# Crystals that contain phosphorus with their calculated minimum direct gaps

This table gives calculated minimum direct gaps for 11 crystals that contain phosphorus. The method is HSE06+D3(BJ), and the calculations were done in VASP 6.6.1. The structures were relaxed with a different method, PBEsol, before these calculations. The mean atomic mass comes from the formula alone, not from the calculations.

| crystal | structure | minimum direct gap (eV) | mean atomic mass (u) |
|---|---|---|---|
| In2AsP | P3m1 | 0.908 | 83.88 |
| CuP2 | P2_1/c | 1.541 | 41.83 |
| GaInSbP | P3m1 | 0.675 | 84.32 |
| Ga2PN | P-4m2 | 0.333 | 46.11 |
| Na3AlP2 | Ibam | 2.361 | 26.32 |
| In3SbP2 | I-4m2 | 0.768 | 88.03 |
| AlGa3As2P2 | R3m | 2.048 | 55.99 |
| AgP2 | P2_1/c | 1.359 | 56.61 |
| Al2AsP | R3m | 3.013 | 39.96 |
| AlB3As2P2 | Cm | 1.291 | 33.90 |
| In2AsP | R3m | 0.847 | 83.88 |

At one end of the minimum direct gap column stands Al2AsP with 3.013 eV. At the other end stands Ga2PN with 0.333 eV. In most pairs of crystals, the one with the larger minimum direct gap has the lower mean atomic mass.

In2AsP (P3m1) and Ga2PN go against this. Although In2AsP (P3m1) has the larger minimum direct gap of the two (0.908 eV and 0.333 eV), its mean atomic mass of 83.88 u is higher than the 46.11 u of Ga2PN. AlGa3As2P2 and AlB3As2P2 form a further exception. For AlGa3As2P2 the minimum direct gap is 2.048 eV and for AlB3As2P2 it is 1.291 eV, so AlGa3As2P2 has the larger minimum direct gap. Even so, the mean atomic mass of AlGa3As2P2, 55.99 u, is higher than that of AlB3As2P2, 33.90 u. The 4 crystals that contain aluminium have a mean minimum direct gap of 2.178 eV. For the others, the mean is 0.919 eV.